### Summary of density of states near the Fermi level and Fermi velocity in crystals that contain germanium

This table covers 6 crystals that contain germanium. Their density of states near the Fermi level and Fermi velocity were calculated in FLEUR at the revPBE level. The structures had been relaxed beforehand with PBE. No calculation is needed for the mean atomic mass, which the formula fixes.

```json
[
  {"crystal": "SiGe (NiAs type)", "mean atomic mass (u)": 50.36, "DOS within 0.2 eV of the Fermi level (states/eV per atom)": 0.370, "mean Fermi velocity (×10⁵ m/s)": 11.15},
  {"crystal": "GeSn (NiAs type)", "mean atomic mass (u)": 95.67, "DOS within 0.2 eV of the Fermi level (states/eV per atom)": 0.518, "mean Fermi velocity (×10⁵ m/s)": 9.78},
  {"crystal": "SiGe2C (Pmm2)", "mean atomic mass (u)": 46.34, "DOS within 0.2 eV of the Fermi level (states/eV per atom)": 0.227, "mean Fermi velocity (×10⁵ m/s)": 9.18},
  {"crystal": "PtGe (zinc blende)", "mean atomic mass (u)": 133.86, "DOS within 0.2 eV of the Fermi level (states/eV per atom)": 0.438, "mean Fermi velocity (×10⁵ m/s)": 9.17},
  {"crystal": "TiVGe2 (Pmm2)", "mean atomic mass (u)": 61.02, "DOS within 0.2 eV of the Fermi level (states/eV per atom)": 0.665, "mean Fermi velocity (×10⁵ m/s)": 3.94},
  {"crystal": "TaGe (zinc blende)", "mean atomic mass (u)": 126.79, "DOS within 0.2 eV of the Fermi level (states/eV per atom)": 0.835, "mean Fermi velocity (×10⁵ m/s)": 3.72}
]
```

Of all entries, TaGe has the highest density of states near the Fermi level, at 0.835 states/eV per atom, and SiGe2C the lowest, at 0.227 states/eV per atom. Across the table, Fermi velocity and density of states near the Fermi level mostly move in opposite directions, a higher Fermi velocity usually meaning a lower density of states near the Fermi level. Compare SiGe and SiGe2C: SiGe has the higher Fermi velocity, 11.15 ×10⁵ m/s against 9.18 ×10⁵ m/s, yet its density of states near the Fermi level of 0.370 states/eV per atom is higher than the 0.227 states/eV per atom found for SiGe2C.